What follows is a set of 11 crystals of space group C2/m, with the effective electron mass and band gap of each worked out by calculation with mBJ in VASP. The crystal structures had already been relaxed with PBEsol before these calculations were made.

| crystal | electron mass (mₑ) | band gap (eV) |
|---|---|---|
| Sc4InN5 | 0.49 | 1.7 |
| Ti3SiO8 | 1.10 | 2.5 |
| Ge3SnO8 | 0.30 | 3.1 |
| TiGe3O8 | 1.65 | 3.2 |
| ZrGe3O8 | 0.39 | 3.7 |
| HfGe3O8 | 0.37 | 3.8 |
| HfSi2Ge4SnO16 | 0.38 | 3.9 |
| SnSiO4 | 0.37 | 3.9 |
| Na7LiO4 | 0.61 | 4.2 |
| Si3SnO8 | 0.40 | 5.0 |
| Al2O3 | 0.43 | 6.5 |

The band gap and the effective electron mass show no clear relation to each other here. Where only one element changes, going down a group of the periodic table, the effective electron mass drops each time (TiGe3O8 1.65 mₑ, ZrGe3O8 0.39 mₑ, HfGe3O8 0.37 mₑ). Of all the crystals here, TiGe3O8 has the largest effective electron mass, at 1.65 mₑ, and Ge3SnO8 the smallest effective electron mass, at 0.30 mₑ.